**Band gaps of crystals of space group R-3**

This file covers 12 crystals of space group R-3. Their band gaps are results of calculations with LDA in GPAW, not measured values. Prior to these calculations, all structures had been relaxed using PBEsol. The column of mean atomic mass is computed from composition, not from the calculations.

| crystal | band gap (eV) | mean atomic mass (u) |
|---|---|---|
| Al6Ag | 0.000 | 39 |
| ScInBi2O6 | 2.624 | 67 |
| Li2NbOsO6 | 0.000 | 39 |
| MnSnO3 | 0.000 | 44 |
| Al2O3 | 5.768 | 20 |
| Li8HfO6 | 5.340 | 22 |
| Al3GaO6 | 4.757 | 25 |
| AlGaO3 | 4.062 | 29 |
| ScAl3O6 | 4.841 | 22 |
| MgSnO3 | 2.694 | 38 |
| Ge | 0.000 | 73 |
| Si | 0.000 | 28 |

Separating the 9 crystals that contain oxygen from the others gives mean values of the band gap of 3.343 eV and 0.000 eV, respectively. Crystals with a larger band gap tend to have a lower mean atomic mass, although the relation is not strict. One case that departs from this is ScInBi2O6, whose band gap of 2.624 eV exceeds the 0.000 eV of Si, while its mean atomic mass of 67 u is higher than the 28 u of Si.

It should be kept in mind that LDA generally gives band gaps below the measured ones.